The values of minimum direct gaps shown here for 12 crystals that contain silicon were obtained from calculations with PBEsol, run in GPAW. The calculations start from structures that had previously been relaxed with PBE. The mean atomic mass is not a result of the calculations, but follows directly from the chemical formula.

| crystal | structure | mean atomic mass (u) | minimum direct gap (eV) |
|---|---|---|---|
| MgSiO3 | R-3 | 20 | 5.9 |
| ZrSiGeO6 | P2 | 32 | 4.6 |
| Hf3SiGe2O12 | P2 | 50 | 4.4 |
| TiSiO4 | R-3m | 23 | 3.2 |
| Si3SnO8 | Immm | 28 | 3.2 |
| SnSiO4 | Pnc2 | 35 | 2.2 |
| Ti3Si3N8 | Pm | 24 | 2.0 |
| Zr2TiSiO8 | Cmmm | 32 | 1.6 |
| Si2Sn | Imm2 | 58 | 0.6 |
| Si7Ge | I-42m | 34 | 0.6 |
| SiGe | wurtzite | 50 | 0.4 |
| Ru4Si3Ge | R3 | 70 | 0.3 |

The minimum direct gap ranges from 0.3 eV for Ru4Si3Ge to 5.9 eV for MgSiO3. In most pairs of crystals, the one with the higher mean atomic mass has the smaller minimum direct gap. The comparison of Hf3SiGe2O12 with Ti3Si3N8 runs against the tendency: the mean atomic mass of Hf3SiGe2O12 is higher (50 u against 24 u), whereas its minimum direct gap is larger (4.4 eV against 2.0 eV). The mean minimum direct gap is 3.6 eV for the 7 crystals that contain oxygen and 0.8 eV for all other entries.